# Calculated electron affinity and minimum direct gap of films with (010) faces that contain sulfur

The following data cover 12 films with (010) faces that contain sulfur. Their electron affinity and minimum direct gap were calculated with HSE06, using VASP 6.6.1. Before these calculations, the crystal structures were relaxed with PBEsol.

| crystal | crystal structure | film | electron affinity (eV) | minimum direct gap (eV) |
|---|---|---|---|---|
| KHS(010) | P2_1/m | 12.2 Å | 1.439 | 4.220 |
| Si2P2S(010) | Cmc2_1 | 12.5 Å | 4.078 | 2.115 |
| HfSnS3(010) | Pnma | 7.4 Å | 4.122 | 2.312 |
| PdSeS(010) | P2_1/c | 11.4 Å | 4.731 | 0.833 |
| NaBS2(010) | P2_1/c | 8.2 Å | 2.570 | 3.263 |
| Mg5Se2S3(010) | Cm | 8.2 Å | 2.953 | 4.025 |
| Ge2TeS(010) | Cm | 8.0 Å | 3.897 | 1.302 |
| V2SO4(010) | – | 12 Å, S at the surface | 5.292 | 2.327 |
| Ag2GeS3(010) | Cmc2_1 | 10.4 Å | 4.211 | 2.072 |
| Bi4Te3S3(010) | Cm | 8.4 Å | 3.811 | 1.554 |
| AlAgSeS(010) | Cc | 4.1 Å | 3.226 | 3.820 |
| Mg2SeS(010) | Pmmn | 16.0 Å | 2.705 | 3.220 |

On the whole, a larger electron affinity goes with a smaller minimum direct gap. V2SO4(010) is an exception: its electron affinity is larger than that of Ge2TeS(010) (5.292 eV against 3.897 eV), yet its minimum direct gap is larger (2.327 eV against 1.302 eV). HfSnS3(010) and Bi4Te3S3(010) likewise break the trend. The electron affinity of HfSnS3(010) is larger, at 4.122 eV compared with 3.811 eV, whereas its minimum direct gap is larger: 2.312 eV against 1.554 eV for Bi4Te3S3(010).